Density and volume per atom of crystals of space group I4/mmm

For this table we took 14 crystals of space group I4/mmm and ran PBE calculations in the unnamed code to get their density and volume per atom. We did not compute the mean atomic mass. We just read it off the chemical formula.

```
crystal      density (g/cm³)  volume per atom (Å³)  mean atomic mass (u)
CaC3                     2.9                  11.0                  19.0
Al2C                     3.1                  11.8                  22.0
CaCu3C2                  4.2                  16.7                  42.5
Ti2SiSe2                 4.9                  19.0                  56.4
BaO2                     5.5                  17.0                  56.4
PbO3                     9.0                  11.8                  63.8
CuPd2F                   7.9                  15.6                  73.8
Ti4Ta                    7.0                  17.6                  74.5
Si3Bi2TeSe2              6.6                  24.7                  98.5
BaHf3H2                 10.4                  17.9                 112.5
Ti2W3                   13.2                  16.3                 129.5
Ba                       3.7                  62.0                 137.3
Hf4Si                   12.1                  20.4                 148.4
YHf2                     9.6                  25.6                 148.6
```

Looking down the volume per atom column, Ba came out on top with 62.0 Å³, while CaC3 was at the other end with 11.0 Å³. On the whole, mean atomic mass and volume per atom moved together here. Where the mean atomic mass was higher, the volume per atom was mostly larger. Ti2W3 and Ti2SiSe2 were among the cases that broke the trend. With 129.5 u, Ti2W3 had a mean atomic mass that was higher than the 56.4 u of Ti2SiSe2, and still its volume per atom of 16.3 Å³ was smaller than the 19.0 Å³ of Ti2SiSe2.